This table collects 8 crystals that contain cobalt together with their shear modulus and density. The values come from calculations with PET-OMat-S, run in UPET 0.3.1.

```json
[
  {"crystal": "CoRh", "structure": "Pm", "shear modulus (GPa)": 107, "density (g/cm³)": 10.58},
  {"crystal": "Al6Co2Ni3Cu", "structure": "Cm", "shear modulus (GPa)": 66, "density (g/cm³)": 5.95},
  {"crystal": "LaCoCuGe2", "structure": "I-4m2", "shear modulus (GPa)": 51, "density (g/cm³)": 7.55},
  {"crystal": "LuYCo4", "structure": "F-43m", "shear modulus (GPa)": 29, "density (g/cm³)": 9.26},
  {"crystal": "FeCo6Ni", "structure": "Pm", "shear modulus (GPa)": 88, "density (g/cm³)": 8.87},
  {"crystal": "ZnCo6P4", "structure": "P-6m2", "shear modulus (GPa)": 83, "density (g/cm³)": 7.27},
  {"crystal": "FeCo3Ni3Pt", "structure": "C2/m", "shear modulus (GPa)": 93, "density (g/cm³)": 10.75},
  {"crystal": "CoReP", "structure": "Pnma", "shear modulus (GPa)": 143, "density (g/cm³)": 12.83}
]
```

- Of all the crystals in the table, CoReP has the highest density, 12.83 g/cm³, and Al6Co2Ni3Cu has the lowest, 5.95 g/cm³.
- There is a tendency here: a higher density usually goes along with a higher shear modulus.
- The trend is not followed by LuYCo4 and ZnCo6P4. The density of LuYCo4 is higher (9.26 g/cm³, against 7.27 g/cm³ for ZnCo6P4), while the shear modulus of LuYCo4, at 29 GPa, is lower than the 83 GPa of ZnCo6P4.